In the table below are the lattice parameter a and density of 6 crystals of space group P2_1/c that contain arsenic. These values were not taken from elsewhere but calculated by us with PET-OMAD-S in UPET. The mean atomic mass depends only on the formula, so it is not an outcome of the calculations.

<table>
<tr><th>crystal</th><th>a (Å)</th><th>mean atomic mass (u)</th><th>density (g/cm³)</th></tr>
<tr><td>OsAsS</td><td>5.92</td><td>99.07</td><td>10.2</td></tr>
<tr><td>PdPtAs4</td><td>5.99</td><td>100.20</td><td>9.3</td></tr>
<tr><td>RuAsS</td><td>5.89</td><td>69.35</td><td>7.2</td></tr>
<tr><td>RuAs4</td><td>5.01</td><td>80.15</td><td>7.2</td></tr>
<tr><td>FeAsS</td><td>5.67</td><td>54.28</td><td>6.5</td></tr>
<tr><td>BaGa2As2</td><td>7.43</td><td>85.32</td><td>5.6</td></tr>
</table>

On the whole, crystals with a higher mean atomic mass also tend to have a larger lattice parameter a, although the trend is not without exceptions. Against this trend, OsAsS combines a higher mean atomic mass than BaGa2As2 (99.07 u versus 85.32 u) with a lattice parameter a that is smaller (5.92 Å versus 7.43 Å). The lattice parameter a ranges from 5.01 Å for RuAs4 up to 7.43 Å for BaGa2As2.